Calculations with rigid-ion Morse, run in LAMMPS 22 Jul 2025, supply the volume per atom and density of the 16 crystals that contain germanium in the table.

| crystal | structure | volume per atom (Å³) | density (g/cm³) |
|---|---|---|---|
| BaGe3SnO9 | P-6c2 | 16.047 | 4.567 |
| ZnGeO3 | Pnma | 9.278 | 6.658 |
| ZnGeO3 | Cm | 10.773 | 5.734 |
| ZrGe3O8 | P2/m | 10.219 | 5.919 |
| SiGeO4 | R-3m | 18.902 | 2.412 |
| MgZnGe4O10 | Amm2 | 10.699 | 5.240 |
| Zr4GeO10 | Immm | 10.648 | 6.212 |
| Ge3SnO8 | Pmmm | 10.030 | 6.410 |
| Si3GeO8 | Pmmm | 8.613 | 4.577 |
| Zr2GeSnO8 | I-4 | 11.021 | 6.300 |
| Si2GeSnO8 | P-4m2 | 20.609 | 2.521 |
| MgSc2GeO6 | P2_1/c | 10.434 | 4.501 |
| Ge3SnO8 | P2/m | 10.002 | 6.427 |
| SiGeO4 | P2_1/c | 8.877 | 5.135 |
| GeO2 | P6_222 | 17.091 | 3.389 |
| Zr2SiGeO8 | P-4m2 | 25.471 | 2.234 |

At the top of the range in volume per atom stands Zr2SiGeO8 with 25.471 Å³. At the bottom stands Si3GeO8 with 8.613 Å³. On the whole, the volume per atom falls as the density rises: where the density is higher, the volume per atom is mostly smaller. Zr2GeSnO8 and Si3GeO8 run against this trend: Zr2GeSnO8 has the higher density (6.300 g/cm³ against 4.577 g/cm³), yet its volume per atom is larger, 11.021 Å³ against 8.613 Å³. The mean atomic mass explains why Zr2GeSnO8 is denser than Si3GeO8 although its atoms take up more room: 41.81 u for Zr2GeSnO8, against 23.74 u for Si3GeO8. The 5 crystals that contain silicon have a mean volume per atom of 16.494 Å³, the others one of 11.477 Å³.